# Computed mean nearest-neighbour distance and surface energy for films with (100) faces

The mean nearest-neighbour distance and surface energy given here for 8 films with (100) faces are results of PET-OMat-S+D3(BJ) calculations run in UPET 0.3.1.

| crystal | crystal structure | film | mean nearest-neighbour distance (Å) | surface energy (J/m²) |
|---|---|---|---|---|
| SiGeO4(100) | P-42_1m | 4.4 Å | 1.680 | 0.644 |
| Na3VO4(100) | I-42m | 10.0 Å | 1.927 | 0.953 |
| GaInN2(100) | Pmn2_1 | 8.5 Å | 1.971 | 1.611 |
| In2AsN(100) | Pmn2_1 | 7.8 Å | 2.247 | 0.587 |
| GaInP2(100) | Pmn2_1 | 8.0 Å | 2.395 | 0.875 |
| BaCdSbF(100) | P4/nmm | 4.6 Å | 2.703 | 0.632 |
| K2NiAs2(100) | Cmcm | 12.8 Å | 2.715 | 0.462 |
| K3Na2Cl5(100) | Immm | 4.2 Å | 2.798 | 0.322 |

The mean nearest-neighbour distance tends to fall as the surface energy rises across the table. The tendency does not hold for GaInN2(100) and SiGeO4(100). Although GaInN2(100) has a higher surface energy, 1.611 J/m² against 0.644 J/m², its mean nearest-neighbour distance of 1.971 Å is larger than the 1.680 Å of SiGeO4(100). The 3 crystals that contain indium have a mean surface energy of 1.024 J/m². The others have a mean surface energy of 0.603 J/m².